Crystals of space group Pm-3m that contain sulfur: effective electron mass, band gap and lattice parameter a

For 8 crystals of space group Pm-3m that contain sulfur we calculated the effective electron mass, band gap and lattice parameter a with r2SCAN in VASP, and the table collects those values.

<table>
<tr><th>crystal</th><th>electron mass (mₑ)</th><th>band gap (eV)</th><th>a (Å)</th></tr>
<tr><td>K3SF</td><td>0.35</td><td>3.10</td><td>5.018</td></tr>
<tr><td>Sr4SeS3</td><td>0.41</td><td>2.83</td><td>6.107</td></tr>
<tr><td>Sr4Se3S</td><td>0.40</td><td>2.71</td><td>6.222</td></tr>
<tr><td>Ba3PbS4</td><td>0.24</td><td>2.07</td><td>6.344</td></tr>
<tr><td>Sr3PbS4</td><td>0.20</td><td>1.76</td><td>6.027</td></tr>
<tr><td>Mg3CdS4</td><td>0.22</td><td>1.03</td><td>5.279</td></tr>
<tr><td>SrPb3S4</td><td>0.18</td><td>0.80</td><td>5.990</td></tr>
<tr><td>MgCd3S4</td><td>0.23</td><td>0.70</td><td>5.409</td></tr>
</table>

There's a tendency here. Where the effective electron mass is larger, the band gap is usually larger as well. Against the trend, MgCd3S4 has a larger effective electron mass than Sr3PbS4, 0.23 mₑ against 0.20 mₑ, and a band gap that is smaller, 0.70 eV against 1.76 eV. For effective electron mass, the two ends are Sr4SeS3 at 0.41 mₑ and SrPb3S4 at 0.18 mₑ.